## The Poisson's ratio, density and lattice parameter a of crystals with the cubic Laves structure

Here we look at 9 crystals with the cubic Laves structure. For each one, the table gives the Poisson's ratio, density and lattice parameter a as calculated with MACE-MPA-0 using MACE.

| crystal | Poisson's ratio | density (g/cm³) | a (Å) |
|---|---|---|---|
| SrAl2 | 0.2004 | 3.322 | 8.273 |
| LuMg2 | 0.2508 | 4.935 | 8.443 |
| YZn2 | 0.2580 | 6.395 | 7.699 |
| HfZn2 | 0.2641 | 10.419 | 7.333 |
| CsZn2 | 0.2717 | 4.704 | 9.064 |
| ZrZn2 | 0.2761 | 7.360 | 7.372 |
| TiZn2 | 0.2805 | 6.551 | 7.129 |
| MgRu2 | 0.3737 | 7.811 | 7.275 |
| ZrCr2 | 0.4055 | 7.036 | 7.170 |

As a general pattern, the lattice parameter a tends to be smaller where the density is higher. Some crystals may not follow it. Not every pair follows it. Compare HfZn2 and TiZn2: the density of HfZn2 is 10.419 g/cm³, that of TiZn2 is 6.551 g/cm³, but for the lattice parameter a we find 7.333 Å for HfZn2 and 7.129 Å for TiZn2, so the lattice parameter a of HfZn2 is larger. Here is a series in which only one element moves down its group: TiZn2 6.551 g/cm³, ZrZn2 7.360 g/cm³, HfZn2 10.419 g/cm³. The density grows with each step.